We calculated the effective electron mass and band gap of 15 crystals that contain fluorine. The calculations used LAK and were run in VASP.

| crystal | electron mass (mₑ) | band gap (eV) |
|---|---|---|
| Rb2CaMgF6 (Fm-3m) | 0.479 | 7.866 |
| CsF (rock salt) | 0.411 | 5.958 |
| Ca2NF (P-3m1) | 0.368 | 1.615 |
| CsPbF3 (R3c) | 0.901 | 4.192 |
| RbF (rock salt) | 0.471 | 6.202 |
| RbMgF3 (cubic perovskite) | 0.469 | 8.366 |
| MgF2 (rutile) | 0.522 | 7.995 |
| BaF2 (fluorite) | 0.504 | 6.942 |
| KCdGeO3F (P-6m2) | 0.330 | 1.444 |
| MgBrF (P6_3/mmc) | 0.385 | 4.639 |
| Rb2ClF (P4/mmm) | 0.474 | 5.272 |
| KHF2 (I4/mcm) | 0.559 | 7.797 |
| CsSnF3 (R3c) | 0.693 | 3.927 |
| CuBiF4 (R-3m) | 0.899 | 1.001 |
| KBaGeO3F (P-6m2) | 0.542 | 3.072 |

The effective electron mass does not follow the band gap in any clear way here. Of all crystals in the table, RbMgF3 has the largest band gap and CuBiF4 the smallest.